# Calculated Young's modulus, lattice parameter a, degree of spin polarisation near the Fermi level and net spin moment per atom of crystals with the Heusler structure

For 8 crystals with the Heusler structure, the Young's modulus, lattice parameter a, degree of spin polarisation near the Fermi level and net spin moment per atom were calculated with r2SCAN in VASP. The results are given in the following table.

| crystal | Young's modulus (GPa) | a (Å) | degree of spin polarisation (%) | net moment per atom (μB) |
|---|---|---|---|---|
| GaFeCo2 | 266.3 | 5.669 | 5 | 1.286 |
| MnRu2Sn | 264.2 | 6.203 | 84 | 0.796 |
| TiCo2Sn | 232.7 | 6.058 | 99 | 0.500 |
| ZrGaCo2 | 210.0 | 6.026 | 78 | 0.253 |
| FeCo2Pb | 154.3 | 6.079 | 84 | 1.500 |
| MnNi2Si | 129.1 | 5.665 | 25 | 1.060 |
| FeNi2Sb | 110.6 | 5.975 | 43 | 0.904 |
| MnNi2Sb | 85.2 | 6.031 | 14 | 1.070 |

No clear relation between degree of spin polarisation near the Fermi level and Young's modulus is apparent in this table.